Calculated band gaps of crystals that contain zinc

The following table reports calculated band gaps for 11 crystals that contain zinc, obtained with PBEsol in GPAW 26.7.0. All calculations were performed on structures that had previously been relaxed with LDA. Unlike the other columns, the mean atomic mass does not result from the calculations and is obtained from the formula alone.

| crystal | structure | mean atomic mass (u) | band gap (eV) |
|---|---|---|---|
| MgSc2ZnAl2O8 | Imm2 | 25.83 | 3.9 |
| Ca5ZnO6 | P-3m1 | 30.15 | 3.5 |
| ScZnAlO4 | Imma | 28.76 | 3.5 |
| TiZnWO6 | Cm | 43.68 | 2.6 |
| MgZn3Be2Se6 | P31m | 59.36 | 2.2 |
| TiZnMoO6 | Cm | 33.91 | 2.0 |
| ZnHgF4 | Cmmm | 56.99 | 1.3 |
| MgZn2CdO4 | P-4m2 | 41.43 | 0.7 |
| MgZn2CdO4 | Pm | 41.43 | 0.7 |
| ZnHgSe2 | P3m1 | 105.98 | 0.0 |
| Zn3TeC | Pmmm | 67.15 | 0.0 |

The mean atomic mass and the band gap are inversely correlated: where the mean atomic mass is higher, the band gap is usually smaller. Comparing MgZn3Be2Se6 and MgZn2CdO4 (P-4m2) shows a deviation from this behaviour, since MgZn3Be2Se6 combines a higher mean atomic mass (59.36 u against 41.43 u) with a band gap that is larger (2.2 eV against 0.7 eV).

The calculations leave open whether all of the crystals considered can be made, as some of them exist only on paper.